**Crystals that contain rhenium: bulk modulus, minimum optical phonon frequency and shear modulus**

This table covers 12 crystals that contain rhenium. For each crystal it gives the bulk modulus, minimum optical phonon frequency and shear modulus. The values come from calculations with PET-OMat-S, run in UPET.

```
crystal      structure  bulk modulus (GPa)  min. optical phonon at Γ (cm⁻¹)  shear modulus (GPa)
NiRe2Sn           Ama2                 208                            46.70                 38.1
MgReS4            P2/m                  87                           110.39                 43.0
Ni4ReMo           C2/m                 243                           108.70                108.2
RuRe              P3m1                 307                            45.21                158.1
ReTcO6          P4/mmm                 222                            38.60                119.6
Co2ReMoP2       Pmn2_1                 252                           118.83                122.0
Mn3In2Re3C2      P-4m2                 146                            70.74                 75.7
ScRe5Sn2C2      I4/mmm                 229                          -109.36                 70.8
NiReP             Pnma                 253                            92.71                103.8
Fe3Pt2Re3         Amm2                 167                            90.34                119.3
ReMoO6          P4/mbm                 161                          -119.36                115.3
Ta2Re3            R-3m                 280                           131.03                129.9
```

The minimum optical phonon frequency ranges from -119.36 cm⁻¹ for ReMoO6 to 131.03 cm⁻¹ for Ta2Re3. Sorting these crystals by minimum optical phonon frequency gives no clear pattern in the bulk modulus. In minimum optical phonon frequency, MgReS4 and Ni4ReMo hardly differ (110.39 cm⁻¹ and 108.70 cm⁻¹). In bulk modulus they differ clearly (87 GPa and 243 GPa).

A negative number in the phonon table does not describe a real vibration. It stands for an imaginary frequency. An imaginary frequency indicates that this form of the structure is not stable.